Calculated density of states near the Fermi level, volume per atom and density of crystals of two elements

Consider the following 9 crystals of two elements. Their density of states near the Fermi level, volume per atom and density were calculated using ABINIT 10.8.3 at the revPBE level, and the results are given in the table.

```
crystal    structure  DOS within 0.2 eV of the Fermi level (states/eV per atom)  volume per atom (Å³)  density (g/cm³)
CaSi2           R-3m                                                       0.17                 22.27             2.39
CaSi2      CdI2 type                                                       0.17                 21.94             2.43
CaSi2         P6/mmm                                                       0.54                 20.91             2.55
ZrW2     cubic Laves                                                       0.47                 18.88            13.45
GaP        rock salt                                                       0.57                 17.50             4.78
TaMo       CsCl type                                                       0.66                 17.03            13.50
TaV2     cubic Laves                                                       1.38                 15.37            10.18
MoSi2         I4/mmm                                                       0.09                 13.66             6.17
TaN          WC type                                                       0.03                 11.01            14.70
```

Looking down the volume per atom column, the values run from 11.01 Å³ for TaN up to 22.27 Å³ for CaSi2 (R-3m). As a general tendency, where the density is higher, the volume per atom is smaller.

This does not hold for every pair. Although the density of ZrW2 (13.45 g/cm³) is higher than that of MoSi2 (6.17 g/cm³), the volume per atom of ZrW2 is larger: 18.88 Å³ against 13.66 Å³. Density is the mean atomic mass divided by the volume per atom. For ZrW2 the mean atomic mass is 153.0 u, against 50.7 u for MoSi2, and this more than makes up for the larger volume per atom of ZrW2, which is why it is the denser. If we group together the 3 crystals that contain calcium, their volumes per atom average 21.71 Å³. The other crystals average 15.57 Å³.